Films that contain tin: electron affinity, ionisation energy and band gap

The table below lists the electron affinity, ionisation energy and band gap of 8 films that contain tin, all calculated with LDA in VASP. Before these calculations, the structures were relaxed with a different method, r2SCAN.

```
crystal         crystal structure             film  electron affinity (eV)  ionisation energy (eV)  band gap (eV)
CdSnAs2(11-20)               R-3m            4.0 Å                    4.22                   5.392           1.17
ZnSnAsP(010)                   Cc            8.1 Å                    4.67                   5.222           0.55
HfSnO4(110)                I4_1md            7.3 Å                    5.77                   8.038           2.27
HfSnS4(110)                  Imma           10.3 Å                    5.35                   6.417           1.06
SnPbTe2(110)               P4/mmm           12.7 Å                    3.86                   4.575           0.72
Sn3TeSe2(100)                Immm            8.7 Å                    4.21                   4.606           0.39
GeSn(100)                    Pmna  8.6 Å, H-capped                    4.06                   4.579           0.51
ZnSn2O3(100)                 C2/m            4.4 Å                    4.09                   4.897           0.81
```

As a rule of thumb, a larger band gap goes with a higher ionisation energy in this table, with some exceptions. One exception: SnPbTe2(110) has a larger band gap than Sn3TeSe2(100) (0.72 eV against 0.39 eV), while its ionisation energy is lower (4.575 eV against 4.606 eV). The band gap is largest for HfSnO4(110), at 2.27 eV, and smallest for Sn3TeSe2(100), at 0.39 eV.